This table collects the effective electron mass and effective hole mass of 18 crystals that contain indium. Each value was calculated in VASP 6.6.1 with r2SCAN+D3(BJ).

| crystal | structure | electron mass (mₑ) | hole mass (mₑ) |
|---|---|---|---|
| In2TeSe | Pmn2_1 | 0.11 | 0.201 |
| GaInTeSe | P-6m2 | 0.12 | 0.208 |
| GaIn7Se8 | Cm | 0.12 | 0.226 |
| Ga7InTe3Se5 | P3m1 | 0.13 | 0.332 |
| GaIn3Se3S | P3m1 | 0.13 | 0.270 |
| AlIn7Se8 | Cm | 0.14 | 0.270 |
| Ga3InSe4 | P2_1/m | 0.14 | 0.292 |
| AlIn3Se4 | Cm | 0.15 | 0.304 |
| InBPN | R3m | 0.16 | 0.249 |
| Ga7InSe7S | P3m1 | 0.16 | 0.352 |
| Ga3In5Se5S3 | Pm | 0.16 | 0.311 |
| Ga4In4Se7S | P3m1 | 0.16 | 0.440 |
| In4SeS3 | P-6m2 | 0.17 | 0.322 |
| Ga3InSe3S | P3m1 | 0.18 | 0.336 |
| Ga2In2SeS3 | Cm | 0.19 | 0.374 |
| InSbSe3 | R3m | 0.20 | 0.514 |
| In4Se3S | P1 | 0.27 | 0.341 |
| InBr3 | C2/m | 0.40 | 1.583 |

For most pairs of crystals, the one with the larger effective electron mass also has the larger effective hole mass. The trend does not hold for InBPN and Ga7InTe3Se5. Although the effective electron mass of InBPN is larger, at 0.16 mₑ compared with 0.13 mₑ, its effective hole mass is smaller: 0.249 mₑ against 0.332 mₑ. With 0.40 mₑ, the effective electron mass of InBr3 is the largest in the table. That of In2TeSe, 0.11 mₑ, is the smallest. A mean effective electron mass of 0.12 mₑ is found for the 3 crystals that contain tellurium, compared with 0.18 mₑ for the rest.